For 10 phosphorus-doped crystals we calculated the distance to the site's neighbours and gap between filled and empty levels with HSE06 in the unnamed code, and the results are gathered in the table below.

\begin{tabular}{lrrrr}
\hline
crystal & crystal structure & defect & mean distance to neighbours (Å) & gap between filled and empty levels (eV) \\
\hline
Sr3SiO & Pnma & P-doped, cell of 40 atoms & 2.7997 & 0.00 \\
Mg2AsN3 & Cmc2\_1 & P-doped, cell of 48 atoms & 2.1493 & 3.50 \\
NbAlO4 & C2/m & P-doped, cell of 48 atoms & 2.2710 & 2.01 \\
CaMoO4 & I4\_1/a & P-doped, cell of 24 atoms & 2.2305 & 1.56 \\
AuSbTe & C2/c & P-doped, cell of 36 atoms & 3.0550 & 0.00 \\
Sr3MoO6 & P2\_1/c & P-doped, cell of 40 atoms & 1.6954 & 1.47 \\
LaVO4 & P2\_1/c & P-doped, cell of 24 atoms & 1.7149 & 2.14 \\
Ga4SnSb2Te & I-42m & P-doped, cell of 32 atoms & 2.4281 & 0.00 \\
Zn3N2 & Ia-3 & P-doped, cell of 40 atoms & 2.3739 & 0.83 \\
CaTiO3 & Pnma & P-doped, cell of 40 atoms & 2.3151 & 1.44 \\
\hline
\end{tabular}

Sorting the table by distance to the site's neighbours shows the gap between filled and empty levels mostly falling, so crystals with a larger distance to the site's neighbours usually have a smaller gap between filled and empty levels. P-doped Mg2AsN3 and P-doped Sr3MoO6 break the pattern: P-doped Mg2AsN3 has the larger distance to the site's neighbours of the two (2.1493 Å versus 1.6954 Å), and still its gap between filled and empty levels (3.50 eV) is larger than that of P-doped Sr3MoO6 (1.47 eV).